### Computed band gaps for crystals of four elements

The band gaps of 7 crystals of four elements were calculated with HSE06@PBE in GPAW, and the results are collected in the following table. Prior to these calculations, all structures were relaxed with PBE. The mean atomic mass is included for reference. It is derived from the formula rather than from the calculations.

\begin{tabular}{lrr}
\hline
crystal & mean atomic mass (u) & band gap (eV) \\
\hline
AlGa4As4P (Cm) & 63.7 & 1.5 \\
Ba2NbSbO6 (Amm2) & 58.5 & 1.7 \\
AlGa3As2P2 (Pm) & 56.0 & 1.9 \\
MgZnCdO3 (Cmc2\_1) & 41.7 & 2.3 \\
KLaSn2O6 (I-42m) & 51.1 & 2.9 \\
SiGe2SnO8 (P-1) & 35.0 & 3.3 \\
SrAs2H4O8 (P-1) & 24.6 & 5.7 \\
\hline
\end{tabular}

Band gap and mean atomic mass are negatively correlated in this set: crystals whose band gap is larger mostly have a lower mean atomic mass. One exception concerns KLaSn2O6 and MgZnCdO3. The band gap is larger for KLaSn2O6 (2.9 eV) than for MgZnCdO3 (2.3 eV), whereas the mean atomic mass is higher for KLaSn2O6 (51.1 u) than for MgZnCdO3 (41.7 u). With 5.7 eV, SrAs2H4O8 has the largest band gap of all entries, whereas the band gap of AlGa4As4P, 1.5 eV, is the smallest.